We list 13 point defects in crystals that contain mercury in the table below. Each row shows the outward shift of the neighbours, defect formation energy and maximum shift of a host atom of one crystal. These values were computed with PET-OMat-S in UPET.

| crystal | crystal structure | defect | mean outward shift of neighbours (Å) | defect formation energy (eV) | max. shift of a host atom (Å) |
|---|---|---|---|---|---|
| Zn2Cd3HgSe6 | P3m1 | Cd vacancy (site 3 of 3), cell of 35 atoms | -0.172 | 2.89 | 0.18 |
| ZnHgS2 | R3m | Zn-on-Hg antisite, cell of 28 atoms | -0.182 | -1.49 | 0.21 |
| MgZn3HgS5 | R3m | Hg-on-Zn antisite (site 3 of 3), cell of 30 atoms | 0.178 | 1.39 | 0.21 |
| Zn3HgS4 | P3m1 | Hg-on-Zn antisite (site 1 of 6), cell of 48 atoms | 0.179 | 1.42 | 0.22 |
| Cd4Hg2Se5S | P3m1 | Cd vacancy (site 4 of 4), cell of 35 atoms | -0.166 | 2.95 | 0.25 |
| Mg2ZnHg2Te5 | Cm | Hg vacancy (site 1 of 2), cell of 29 atoms | -0.249 | 1.76 | 0.31 |
| Y3Hf3CoHg2 | Amm2 | Co-on-Hg antisite, cell of 27 atoms | -0.111 | 0.55 | 0.32 |
| Zn3HgTe4 | P3m1 | Te-on-Zn antisite (site 1 of 3), cell of 32 atoms | 0.286 | 2.42 | 0.37 |
| CdHgS2 | P-4m2 | Hg-on-S antisite, cell of 32 atoms | 0.385 | 2.19 | 0.40 |
| CdHgTeS | P3m1 | Cd vacancy, +0.8% biaxial strain in the (0001) plane, cell of 35 atoms | -0.355 | 1.89 | 0.41 |
| NaLiHg | P-6m2 | Li-on-Hg antisite, cell of 36 atoms | 0.065 | 0.64 | 0.57 |
| HgZnTe2 | P-4m2 | Te vacancy, cell of 31 atoms | -0.129 | 1.60 | 0.92 |
| Hg2TeS | P6_3mc | S vacancy, cell of 31 atoms | -0.149 | 0.73 | 2.06 |

Among these crystals, the defect formation energy is highest for the Cd vacancy in Cd4Hg2Se5S (2.95 eV). It is lowest for the Zn-on-Hg antisite in ZnHgS2 (-1.49 eV). The maximum shift of a host atom does not follow the defect formation energy in any clear way here. 4 crystals in the table contain cadmium. Their mean defect formation energy is 2.48 eV. The mean for the other crystals is 1.00 eV. Every defect is neutral. The pure elements serve as the source and sink of the exchanged atoms.